**Maximum atomic spin moment and maximum gap near the Fermi level of point defects in crystals that contain selenium**

For 8 point defects in crystals that contain selenium, maximum atomic spin moment and maximum gap near the Fermi level were calculated with LDA, using GPAW. The results are collected below. The calculations start from structures that had already been relaxed with PBEsol.

| crystal | crystal structure | defect | max. spin moment of an atom (μB) | max. gap near the Fermi level (eV) |
|---|---|---|---|---|
| VAlSe4 | I-4 | V-on-Al antisite, +1.2% biaxial strain in the (001) plane, cell of 30 atoms | 0.8 | 0.3 |
| Mg4TeSe3 | P-43m | Sb-doped, cell of 32 atoms | 0.2 | 1.0 |
| Mg3Zn3Se4S2 | P-4m2 | 8.33% Fe | 3.1 | 0.8 |
| Al2SeS | – | As-doped, sheet, cell of 36 atoms | 0.2 | 1.2 |
| VCu3Se4 | P-43m | H interstitial, cell of 33 atoms | 0.6 | 0.7 |
| GeAsSe | – | In-doped, sheet, cell of 24 atoms | 0.1 | 1.6 |
| Zn4SeS3 | P-43m | Ga-doped, cell of 32 atoms | 0.2 | 1.3 |
| GeSeS | – | Se vacancy, sheet, cell of 35 atoms | 0.0 | 0.2 |

The maximum gap near the Fermi level ranges from 0.2 eV for the Se vacancy in GeSeS to 1.6 eV for In-doped GeAsSe. Compared crystal by crystal, maximum atomic spin moment and maximum gap near the Fermi level follow no recognizable pattern.